## Point defects in crystals that contain indium and their calculated change in volume per atom and distance to the site's neighbours

The following table presents calculated values of the change in volume per atom and distance to the site's neighbours for 14 point defects in crystals that contain indium. The calculations were performed in GPAW 26.7.0 with LDA.

| crystal | crystal structure | defect | change in volume (%) | mean distance to neighbours (Å) |
|---|---|---|---|---|
| In2S3 | R-3c | 25% Cd | -0.04 | 2.6178 |
| Ga5InSb3As3 | P3m1 | S-doped, cell of 36 atoms | -1.23 | 2.4542 |
| AlGaIn2As4 | Pmm2 | Sn-doped, cell of 32 atoms | 2.23 | 2.6493 |
| GaInAs2 | P-4m2 | Si-doped, cell of 32 atoms | -0.39 | 2.4544 |
| AlGa2InAs4 | Cm | Sn-doped, cell of 32 atoms | 2.29 | 2.6083 |
| Al3InC3 | P-6m2 | 16.7% Sn | 3.80 | 2.1359 |
| GaInSbAs | R3m | Sn-doped, +1.5% biaxial strain in the (0001) plane, cell of 28 atoms | 0.90 | 2.6795 |
| GaInSb2 | Cm | 16.7% Cd | 0.66 | 2.7280 |
| AlGaIn4As6 | P3m1 | Si-doped, cell of 36 atoms | -0.95 | 2.3913 |
| Al2In2As3P | Pm | 12.5% Pb | 1.34 | 2.7208 |
| AlIn5As6 | P3m1 | Pb-doped, cell of 36 atoms | 1.23 | 2.7242 |
| InTe | I4/mmm | 6.25% P, +1% biaxial strain in the (001) plane | -0.64 | 2.8088 |
| InSb | Cmc2_1 | 25% Ti, +3.6% biaxial strain in the (11-20) plane | -4.29 | 2.7614 |
| InAs | zinc blende | 12.5% Re | -2.28 | 2.3601 |

The change in volume per atom does not appear to follow the distance to the site's neighbours in any consistent way across this set of crystals. A mean change in volume per atom of 1.66 % is found for the 6 crystals that contain aluminium, compared with -0.91 % for the rest of the table.